### Computed elastic constant C44, Young's modulus, volume per atom and transverse speed of sound for crystals of two elements

All elastic constant C44, Young's modulus, volume per atom and transverse speed of sound values for the 6 crystals of two elements below were calculated in GPAW at the LDA level.

```
crystal    structure  C44 (GPa)  Young's modulus (GPa)  volume per atom (Å³)  transverse speed of sound (km/s)
AgCl     zinc blende        2.2                    3.9                24.126                             0.517
NiGe       CsCl type       15.7                   48.9                12.192                             1.372
SiSe2          I-42d       31.5                   40.1                24.334                             1.944
GaP      zinc blende       67.6                  133.6                20.070                             3.569
HfRu       CsCl type       85.4                  272.0                16.104                             2.693
RuSi       CsCl type       85.5                  318.1                12.160                             3.704
```

The volume per atom ranges from 12.160 Å³ for RuSi up to 24.334 Å³ for SiSe2. The Young's modulus and the volume per atom tend to move in opposite directions: where the Young's modulus is higher, the volume per atom is mostly smaller. The tendency does not hold for every pair. SiSe2 has the higher Young's modulus (40.1 GPa against 3.9 GPa for AgCl), yet its volume per atom of 24.334 Å³ is larger than that of AgCl, at 24.126 Å³.